The table lists the mean nearest-neighbour distance, band gap and effective hole mass of 7 crystals that contain oxygen, calculated with PBE in VASP.

```
crystal     structure  mean nearest-neighbour distance (Å)  band gap (eV)  hole mass (mₑ)
CdCo4HgO8       F-43m                               1.9774            0.5             5.8
Ga2In2SiO8       C2/m                               1.8678            1.6             3.9
TaAlPb2O6        Pmm2                               2.0913            1.6             0.5
Zr2Pb3O7       I4/mmm                               2.2142            2.1             0.6
Y2TiO5           Cmcm                               2.0411            3.2             1.6
Y2TaNbO8           P2                               1.9850            3.6             1.9
KBe2BCl2O3        R32                               1.7919            5.7             2.1
```

The largest mean nearest-neighbour distance in the table belongs to Zr2Pb3O7 (2.2142 Å), the smallest to KBe2BCl2O3 (1.7919 Å). The mean nearest-neighbour distance and the effective hole mass broadly move in opposite directions across the table. An exception is CdCo4HgO8. With a larger mean nearest-neighbour distance than KBe2BCl2O3 (1.9774 Å and 1.7919 Å), it has the larger effective hole mass (5.8 mₑ and 2.1 mₑ).